Here we compare 11 crystals that contain cobalt in terms of their net spin moment per atom, density of states near the Fermi level and degree of spin polarisation near the Fermi level. The values were computed with WC, using FLEUR MaX-R8.1. The crystal structures had been relaxed beforehand with PBE. Unlike the other columns, the mean atomic mass is not calculated but read off from the formula.

\begin{tabular}{lrrrrr}
\hline
crystal & structure & net moment per atom (μB) & DOS within 0.2 eV of the Fermi level (states/eV per atom) & degree of spin polarisation (\%) & mean atomic mass (u) \\
\hline
Al2CoNiRu & I4mm & 0.5 & 0.757 & 51.3 & 55 \\
MgCo4Ge & P-6m2 & 0.7 & 1.703 & 59.9 & 55 \\
Cr2GaCo & Heusler & 1.4 & 1.160 & 51.0 & 58 \\
CoNi2Cu & P-6m2 & 0.7 & 1.203 & 69.9 & 60 \\
CoNiCu & Fmm2 & 0.7 & 1.257 & 71.3 & 60 \\
Fe4Co3Pd & Cmmm & 2.1 & 0.996 & 70.0 & 63 \\
Ti2Co5NiMo2 & P4/mmm & 0.6 & 1.048 & 5.0 & 64 \\
TiTaCo6 & P4/mmm & 0.5 & 1.210 & 47.8 & 73 \\
Co3Ir & P-6m2 & 1.3 & 1.209 & 13.1 & 92 \\
GaTlCo4Re2 & R-3m & 0.4 & 1.018 & 4.0 & 110 \\
CoIr & R-3m & 0.8 & 1.438 & 10.2 & 126 \\
\hline
\end{tabular}

No clear connection between the net spin moment per atom and the density of states near the Fermi level emerges from these data. The density of states near the Fermi level spans a range from 0.757 states/eV per atom for Al2CoNiRu to 1.703 states/eV per atom for MgCo4Ge.